We calculated the work function and surface energy of 8 films with (11-20) faces with PBEsol. The calculations were run in GPAW 26.7.0, and the results are collected in the table below.

| crystal | crystal structure | film | work function (eV) | surface energy (J/m²) |
|---|---|---|---|---|
| ZrTiC(11-20) | R3m | 4.8 Å | 3.213 | 2.77 |
| Ge3C(11-20) | P3m1 | 9.0 Å | 4.490 | 0.49 |
| RhRu(11-20) | WC type | 6.7 Å | 4.560 | 3.29 |
| Ga2TeSe(11-20) | R-3m | 4.0 Å | 4.914 | 0.32 |
| Al6Ag(11-20) | R-3 | 11.3 Å | 4.193 | 1.07 |
| CoNi(11-20) | R-3m | 6.1 Å | 4.590 | 2.82 |
| SiC2(11-20) | P-3m1 | 8.7 Å | 4.898 | 1.84 |
| OsMo(11-20) | WC type | 8.3 Å | 4.402 | 3.21 |

The surface energy does not follow the work function in any clear way across the crystals listed.